### A table of crystals of space group R3m with their density, basal-plane Drude plasma energy and lattice parameter c

We calculated the density, basal-plane Drude plasma energy and lattice parameter c for 6 crystals of space group R3m with PBE+D3(BJ) in VASP. The results are given in the table. The column for mean atomic mass did not come from the calculations. It was worked out from the formula.

```
crystal  density (g/cm³)  basal-plane Drude plasma energy (eV)  mean atomic mass (u)    c (Å)
NbSe2                6.6                                   3.4                  83.6  18.6108
NbO2                 5.6                                   4.0                  41.6  14.5176
TaTe2                9.4                                   3.2                 145.4  20.1081
TaO2                 9.5                                   3.6                  71.0  14.6601
NbTe2                7.6                                   3.2                 116.0  20.0114
NbS2                 4.7                                   3.6                  52.3  17.6425
```

On the whole, the lattice parameter c was smaller where the basal-plane Drude plasma energy was higher. The series NbO2 4.0 eV, NbS2 3.6 eV, NbSe2 3.4 eV, NbTe2 3.2 eV replaced a single element by the next one down its group, and each replacement lowered the basal-plane Drude plasma energy.